The calculations used r2SCAN as implemented in VASP. They were carried out for 12 crystals that contain palladium. The table gives the resulting formation energies. The mean atomic mass was taken from the formula. The calculations do not affect it.

```
crystal       structure  formation energy (eV/atom)  mean atomic mass (u)
PdSe             P4_2/m                     -0.3963                 92.70
Ni3PdSi8          Pm-3m                     -0.2774                 42.26
Zr2Pd            I4/mmm                     -0.5074                 96.29
Pd3PtSi2Ge2      Cmc2_1                     -0.4993                 89.47
TlAuPd2           Pm-3m                     -0.1482                153.55
Al3GaPd4             R3                     -0.8681                 72.04
HfTiPd6          P4/mmm                     -0.7742                108.11
TiAuPd             Cmme                     -0.6072                117.09
Ni2PdRu2Si10        R3m                     -0.2978                 47.12
Cu3Ag6Pd3Sn4         Cm                     -0.0755                102.00
Ag2Pd7            P-31m                     -0.0223                106.74
PdPt               Imma                     -0.0310                150.75
```

In this table, the mean atomic mass does not follow the formation energy in any clear way. Ag2Pd7 has the highest formation energy of the table, -0.0223 eV/atom. Al3GaPd4 has the lowest, -0.8681 eV/atom.